# Computed mean nearest-neighbour distance and formation energy for crystals that contain titanium

For 14 crystals that contain titanium, the mean nearest-neighbour distance and formation energy come from calculations with PBE in VASP 6.6.1. The table collects them. The mean atomic mass is not a result of the calculations. It follows from the formula.

```
crystal,structure,mean atomic mass (u),mean nearest-neighbour distance (Å),formation energy (eV/atom)
Ti2NbWO8,Imm2,41.71,1.9912,-2.6031
Li2TiO3,C2/c,18.29,2.0086,-2.6674
ZrTiSnPbO6,Pmm2,56.10,2.0240,-2.3989
BaTi2PbO6,P4mm,53.63,2.0242,-2.7168
HfTi2Ge3O9,P4/mmm,42.41,2.0992,-2.0477
Ti2C,Fd-3m,35.91,2.1071,-0.7012
Hf3Ti5N8,P-4m2,55.43,2.1542,-1.7251
HfTi3Si4,Pmn2_1,54.30,2.5095,-0.7696
HfTi3Si8,Amm2,45.56,2.5147,-0.5540
Ti4Co5Ni,P4/mmm,54.48,2.5275,-0.3079
TiTa2Co9,P-3m1,78.35,2.5400,-0.2428
HfTi2Ta2Si5,R3m,77.65,2.5696,-0.3101
TiAl2W,I4/mmm,71.42,2.7568,-0.2311
TiAl2Mo,P3m1,49.45,2.7759,-0.0069
```

In general, a higher formation energy goes with a larger mean nearest-neighbour distance. Ti2NbWO8 and BaTi2PbO6 go against this. Ti2NbWO8 has a higher formation energy (-2.6031 eV/atom against -2.7168 eV/atom), yet its mean nearest-neighbour distance is smaller (1.9912 Å against 2.0242 Å). The mean nearest-neighbour distance ranges from 1.9912 Å for Ti2NbWO8 to 2.7759 Å for TiAl2Mo.